# Band gap, electron affinity and ionisation energy of films that contain silicon, calculated values

The table lists the band gap, electron affinity and ionisation energy of 10 films that contain silicon, calculated with r2SCAN in VASP 6.6.1. Prior to these calculations, the structures were relaxed with PBE.

\begin{tabular}{lrrrrr}
\hline
crystal & crystal structure & film & band gap (eV) & electron affinity (eV) & ionisation energy (eV) \\
\hline
SnSiO4(100) & P-42\_1m & 9.1 Å & 2.4 & 5.398 & 7.78 \\
SiO2(100) & P4\_12\_12 & 12.7 Å & 2.9 & 4.320 & 7.23 \\
Si5S2O8(001) & – & 9 Å, S at the surface & 3.3 & 4.056 & 7.38 \\
Si3N4(0001) & P6\_3/m & 5.9 Å & 2.7 & 3.703 & 6.40 \\
Si2Ge(11-20) & P3m1 & 7.9 Å, H-capped & 1.5 & 3.341 & 4.82 \\
SiGe5(100) & Imm2 & 6.1 Å, H-capped & 1.6 & 3.266 & 4.84 \\
SiGe3(10-10) & P6\_3mc & 3.5 Å, H-capped & 1.9 & 3.177 & 5.09 \\
MgSiN2(11-20) & P3m1 & 6.2 Å & 2.3 & 2.910 & 5.17 \\
SiC(110) & zinc blende & 6.2 Å, H-capped & 2.9 & 2.496 & 5.36 \\
K2SiBrF5(110) & – & 12 Å, Br at the surface & 2.3 & 2.032 & 4.31 \\
\hline
\end{tabular}

The ionisation energy mostly increases together with the band gap. The trend does not hold for SiC(110) and SnSiO4(100). Although the band gap of SiC(110) is larger (2.9 eV compared with 2.4 eV), its ionisation energy is lower, at 5.36 eV against 7.78 eV. Crystals that contain oxygen, 3 in number, have a mean ionisation energy of 7.46 eV, whereas the others have one of 5.14 eV.